## Crystals of space group I4/m that contain nitrogen: lattice parameter c and mean nearest-neighbour distance

I computed lattice parameter c and mean nearest-neighbour distance for 10 crystals of space group I4/m that contain nitrogen with PBEsol, using Quantum ESPRESSO. The results are in the table. The mean atomic mass is not a calculated result. It follows from the formula.

```
crystal  c (Å)  mean atomic mass (u)  mean nearest-neighbour distance (Å)
ZrW4N5    4.41                 89.66                                2.094
Ta4N5     4.26                 88.20                                2.097
ZrHf4N5   4.51                 87.52                                2.236
Zr4HfN5   4.54                 61.34                                2.253
Zr5CN4    4.57                 52.42                                2.281
Nb4N5     4.26                 49.07                                2.100
Sc4InN5   4.49                 36.47                                2.188
Sc4GaN5   4.44                 31.96                                2.201
Ti5CN4    4.21                 30.74                                2.098
Sc4AlN5   4.42                 27.68                                2.154
```

The mean nearest-neighbour distance ranges from 2.094 Å for ZrW4N5 to 2.281 Å for Zr5CN4. The mean nearest-neighbour distance and the lattice parameter c tend to rise together in this table. One exception: Ti5CN4 has a larger mean nearest-neighbour distance than ZrW4N5, 2.098 Å against 2.094 Å, but its lattice parameter c is smaller, 4.21 Å against 4.41 Å. Replacing one element by the next in its group gives no steady trend in the mean nearest-neighbour distance: Sc4AlN5 2.154 Å, Sc4GaN5 2.201 Å, Sc4InN5 2.188 Å.